Ran 7 films with (110) faces in Quantum ESPRESSO with LDA. The table lists the resulting work function and density of states near the Fermi level. Note on geometry. Relaxed earlier with PBEsol, a different method.

| crystal | crystal structure | film | work function (eV) | DOS within 0.2 eV of the Fermi level (states/eV per atom) |
|---|---|---|---|---|
| Cu2Au(110) | – | 8 Å, Au at the surface | 5.347 | 0.32 |
| FeCo(110) | CsCl type | 9.9 Å | 5.209 | 0.71 |
| NiPtSi2(110) | P4mm | 9.2 Å | 5.106 | 0.21 |
| Al2NiRu(110) | P4/mmm | 8.4 Å | 5.077 | 0.54 |
| CdCoIrSi(110) | P4mm | 8.0 Å | 5.036 | 0.83 |
| WSiGe(110) | I4mm | 9.2 Å | 4.659 | 0.60 |
| Ti2CN(110) | P4/mmm | 8.5 Å | 3.934 | 0.25 |

For work function, Cu2Au(110) is at the top with 5.347 eV and Ti2CN(110) at the bottom with 3.934 eV. No clear link between density of states near the Fermi level and work function in this table.